## Computed density, shear modulus and minimum optical phonon frequency for crystals of space group P2_1

Using PET-OMat-S in UPET, we computed the density, shear modulus and minimum optical phonon frequency of 13 crystals of space group P2_1. The table summarizes what came out.

| crystal | density (g/cm³) | shear modulus (GPa) | min. optical phonon at Γ (cm⁻¹) |
|---|---|---|---|
| Al2GaPN2 | 3.7 | 84 | 139.77 |
| Ru2SiGe | 9.0 | 78 | 122.16 |
| Al2NiPt | 9.3 | 78 | 103.36 |
| Al2CoRu | 6.7 | 68 | 100.94 |
| NbMnGe2 | 7.7 | 61 | 94.86 |
| CoReGe2 | 11.5 | 73 | 86.92 |
| CoIrSi2 | 10.4 | 80 | 86.44 |
| CoPtSi2 | 10.0 | 39 | 78.06 |
| MgAlPt2 | 11.8 | 47 | 74.80 |
| Pd2Sb2PI | 7.5 | 25 | 44.27 |
| Pd2Sb2PBr | 7.2 | 24 | 43.97 |
| Pd2Sb2PCl | 6.9 | 20 | 38.62 |
| ZnTl2Cl4 | 4.5 | 4 | 18.39 |

Sorting by shear modulus and by minimum optical phonon frequency gives broadly similar orders, since crystals with a higher shear modulus tend to have a higher minimum optical phonon frequency. A counterexample: CoIrSi2 (shear modulus 80 GPa, minimum optical phonon frequency 86.44 cm⁻¹) and Al2CoRu (shear modulus 68 GPa, minimum optical phonon frequency 100.94 cm⁻¹). The shear modulus of CoIrSi2 is higher, yet its minimum optical phonon frequency is lower. The 3 crystals that contain palladium have a mean shear modulus of 23 GPa. The others average 61 GPa. The shear modulus spans a range from 4 GPa for ZnTl2Cl4 up to 84 GPa for Al2GaPN2. The series Pd2Sb2PCl 20 GPa, Pd2Sb2PBr 24 GPa, Pd2Sb2PI 25 GPa replaces a single element by the next one down its group, and each replacement raises the shear modulus.